# Band gap, effective electron mass and formation energy in crystals of space group Cmmm that contain sulfur

For 6 crystals of space group Cmmm that contain sulfur, band gap, effective electron mass and formation energy were calculated with r2SCAN, using VASP 6.6.1. The table gives the results. Mean atomic masses come from the formulas, not from the calculations.

```
crystal,band gap (eV),electron mass (mₑ),formation energy (eV/atom),mean atomic mass (u)
La4TeSO4,2.8,0.75,-3.38,77.93
CsRbPt3S4,1.7,1.01,-0.88,103.54
Zr2HfPb3S9,1.0,0.33,-1.16,84.74
SrSeS,1.2,0.74,-1.49,66.22
WSO6,1.3,0.55,-1.29,38.99
Rb2Pt3Se2S2,1.4,0.79,-0.83,108.69
```

- La4TeSO4 has the largest band gap in the table, 2.8 eV. Zr2HfPb3S9 has the smallest, 1.0 eV.
- Sorting by effective electron mass brings out a trend. A larger effective electron mass generally means a larger band gap.
- Against the trend, CsRbPt3S4 has a larger effective electron mass than La4TeSO4, 1.01 mₑ against 0.75 mₑ, and a band gap that is smaller, 1.7 eV against 2.8 eV.
- Nearly equal effective electron mass (0.75 mₑ for La4TeSO4, 0.74 mₑ for SrSeS) comes here with clearly different band gap, 2.8 eV against 1.2 eV.

Some of these crystals exist only on paper. Calculations like these cannot tell which of them can be made.